**Density, density of states near the Fermi level and volume per atom of crystals of space group Amm2**

This table lists the density, density of states near the Fermi level and volume per atom of 18 crystals of space group Amm2. The values were calculated with rev-vdW-DF2 in CP2K.

```
crystal	density (g/cm³)	DOS within 0.2 eV of the Fermi level (states/eV per atom)	volume per atom (Å³)
Ru2BrCl5	4.16	0.741	22.92
Ca2GaIn	3.98	0.474	27.64
TiTa2CN2	10.94	0.473	11.38
TaCr2WP4	8.92	0.446	13.79
HfTiGe2	8.70	0.445	17.73
Ca2GaPb	5.05	0.351	29.38
Ca2GaSn	3.88	0.330	28.77
TaNb4CN4	9.32	0.324	11.06
Ca2GaSi	2.95	0.316	25.01
Ca2GaGe	3.58	0.310	25.79
Ta2NbCN2	11.84	0.234	11.57
PdPt5SiGe2	15.07	0.221	15.37
Ta2VCN2	11.38	0.207	11.02
GePb4C3	8.37	0.185	23.26
Ta2MoCN2	12.20	0.179	11.30
Ta2WCN2	14.35	0.134	11.29
Si4GeC3	3.57	0.098	12.83
GeSn4C3	6.09	0.076	19.90
```

The volume per atom ranges from 11.02 Å³ for Ta2VCN2 to 29.38 Å³ for Ca2GaPb. Crystals with a higher density tend to have a smaller volume per atom. This is a general trend and not a strict rule. One exception can be seen when PdPt5SiGe2 is compared with TaNb4CN4. PdPt5SiGe2 has the higher density, 15.07 g/cm³ against 9.32 g/cm³. But its volume per atom is larger, 15.37 Å³ against 11.06 Å³. The atoms of PdPt5SiGe2 take up more room than those of TaNb4CN4. Even so, PdPt5SiGe2 is the denser crystal. Its mean atomic mass is 139 u, against 62 u for TaNb4CN4. Since density is mass per volume, this difference in mass explains the result. Of the crystals in the table, 5 contain calcium. Their mean volume per atom is 27.32 Å³. The mean volume per atom of all others is 14.88 Å³.